### The band gaps of crystals of 5 elements

Calculations with GPAW 26.7.0 at the RPBE level furnish the band gaps of the 9 crystals of 5 elements collected in the following table. The geometries used here are those obtained from an earlier relaxation with PBEsol. The column giving the mean atomic mass is derived from the formula, not from the calculations.

```
crystal              band gap (eV)  mean atomic mass (u)
Mg4SiGeSn2N8 (P1)            1.932                 34.21
NaLiTaNbO6 (R3)              4.252                 39.98
Cd2Ag2AsPO8 (Amm2)           0.623                 48.17
BaSrZrSnO6 (F-43m)           4.408                 53.09
HfTiTaVSi8 (Cm)              0.000                 56.91
AlGa3SbAs2P (Pm)             0.572                 67.34
Al2GaInSb2As2 (Pm)           0.192                 78.98
ZnCd5BiAsP2 (Amm2)           0.000                 97.33
Cd2Pb4TeSe4S (Amm2)          0.000                127.43
```

In most cases, the crystal with the larger band gap of a given pair is the one with the lower mean atomic mass. The tendency does not hold for BaSrZrSnO6 and Mg4SiGeSn2N8. Although the band gap of BaSrZrSnO6 is larger (4.408 eV as against 1.932 eV), its mean atomic mass of 53.09 u is higher than the 34.21 u of Mg4SiGeSn2N8. Another case of this kind concerns Al2GaInSb2As2 and HfTiTaVSi8. Although the band gap of Al2GaInSb2As2 is larger (0.192 eV, as opposed to 0.000 eV for HfTiTaVSi8), its mean atomic mass is higher, namely 78.98 u against 56.91 u. The band gaps obtained with RPBE are, as a rule, smaller than those found by experiment.